PBEsol calculations in GPAW gave the mean nearest-neighbour distance and lattice parameter c listed here for 10 crystals of space group P312 that contain aluminium.

\begin{tabular}{lrr}
\hline
crystal & mean nearest-neighbour distance (Å) & c (Å) \\
\hline
TiNbAl10 & 2.794 & 9.0213 \\
TaNbAl10 & 2.788 & 8.9807 \\
TiTaAl10 & 2.785 & 8.9729 \\
TiAl10W & 2.758 & 8.9513 \\
NbAl10W & 2.757 & 8.9241 \\
NbAl10Mo & 2.756 & 8.9213 \\
Al10WMo & 2.739 & 8.8368 \\
TaAl10Re & 2.730 & 8.8460 \\
TaCrAl10 & 2.715 & 8.8370 \\
TaMnAl10 & 2.698 & 8.7851 \\
\hline
\end{tabular}

In most cases, a crystal with a larger mean nearest-neighbour distance also has a larger lattice parameter c. One exception is Al10WMo compared with TaAl10Re: a larger mean nearest-neighbour distance (2.739 Å against 2.730 Å), but a smaller lattice parameter c (8.8368 Å against 8.8460 Å). At 9.0213 Å, the lattice parameter c of TiNbAl10 is the largest in the table. At 8.7851 Å, that of TaMnAl10 is the smallest.